## Results for crystals of space group P3_221: density, band gap and volume per atom

We calculated the density, band gap and volume per atom of 7 crystals of space group P3_221 with PBE, using CP2K, and collected the results in this table. The mean atomic mass isn't a calculated result. It follows directly from the formula.

| crystal | density (g/cm³) | band gap (eV) | volume per atom (Å³) | mean atomic mass (u) |
|---|---|---|---|---|
| CO2 | 3.29 | 6.09 | 7.402 | 15 |
| GeO2 | 4.08 | 3.10 | 14.178 | 35 |
| SnO2 | 4.56 | 1.81 | 18.296 | 50 |
| TiO2 | 2.21 | 3.27 | 20.007 | 27 |
| HfO2 | 4.76 | 4.63 | 24.464 | 70 |
| CdTe | 6.12 | 0.00 | 32.546 | 120 |
| Te | 6.07 | 0.15 | 34.925 | 128 |

Te comes out on top for volume per atom with 34.925 Å³, while CO2 sits at the bottom with 7.402 Å³. There is a general tendency here: the volume per atom is mostly larger where the mean atomic mass is higher. Compare GeO2 with TiO2. Although the mean atomic mass of GeO2 is higher (35 u against 27 u), its volume per atom is smaller, at 14.178 Å³ against 20.007 Å³.

With PBE, calculated volumes are usually slightly too large, and the densities therefore slightly too low.